For 8 crystals that contain tin, the density, mean nearest-neighbour distance and estimated Vickers hardness shown below come from calculations with PET-OMAD-S, run in UPET 0.3.1.

| crystal | structure | density (g/cm³) | mean nearest-neighbour distance (Å) | estimated Vickers hardness (GPa) |
|---|---|---|---|---|
| GeSn | P2_1 | 6.38 | 2.5876 | 4 |
| SiGe4Sn3 | P-43m | 5.28 | 2.5134 | 4 |
| SiSn | Pmma | 4.57 | 2.5072 | 4 |
| SiGe10Sn | Pm | 5.16 | 2.4490 | 5 |
| Si4Ge5Sn | Cm | 4.39 | 2.4152 | 6 |
| Si9Ge2Sn | Cm | 3.33 | 2.3730 | 7 |
| Si22GeSn | P1 | 2.72 | 2.3569 | 7 |
| Si2SnN4 | P2_1/m | 4.43 | 1.7738 | 9 |

By and large, the larger the mean nearest-neighbour distance, the lower the estimated Vickers hardness.